**The work function and surface energy of films with (0001) faces**

Using the unnamed code with r2SCAN, the work function and surface energy were calculated for 12 films with (0001) faces, and the results are gathered in the table.

| crystal | crystal structure | film | work function (eV) | surface energy (J/m²) |
|---|---|---|---|---|
| Ni3S2(0001) | R32 | 4.8 Å | 5.4 | 1.438 |
| BaMo3Te3(0001) | P6_3/m | 6.8 Å | 3.1 | 0.796 |
| Pt2Bi3Sb(0001) | R-3 | 11.9 Å | 4.2 | 1.007 |
| Ba2Sr7(0001) | P-3m1 | 12.3 Å | 2.5 | 0.440 |
| ThCd3(0001) | P6_3/mmc | 9.8 Å | 3.5 | 0.988 |
| Pt2Si3(0001) | P6_3/mmc | 12.1 Å | 4.3 | 1.267 |
| W4Mo(0001) | R-3m | 4.5 Å | 4.0 | 3.748 |
| Mg3Sn(0001) | P6_3/mmc | 7.7 Å | 3.6 | 0.534 |
| MoPb2(0001) | P6_222 | 10.1 Å | 4.2 | 0.670 |
| InNi3(0001) | P6_3/mmc | 10.4 Å | 4.7 | 1.615 |
| Cu3Sn(0001) | P6_3/mmc | 6.4 Å | 4.6 | 1.078 |
| Cu(0001) | hcp | 6.2 Å | 4.8 | 1.592 |

Broadly, crystals with a higher surface energy also tend to have a larger work function. Not every crystal follows this pattern. Compare W4Mo(0001) and Cu3Sn(0001), whose surface energy values are 3.748 J/m² and 1.078 J/m², respectively. Although the surface energy of W4Mo(0001) is higher, its work function (4.0 eV) is smaller than that of Cu3Sn(0001) (4.6 eV).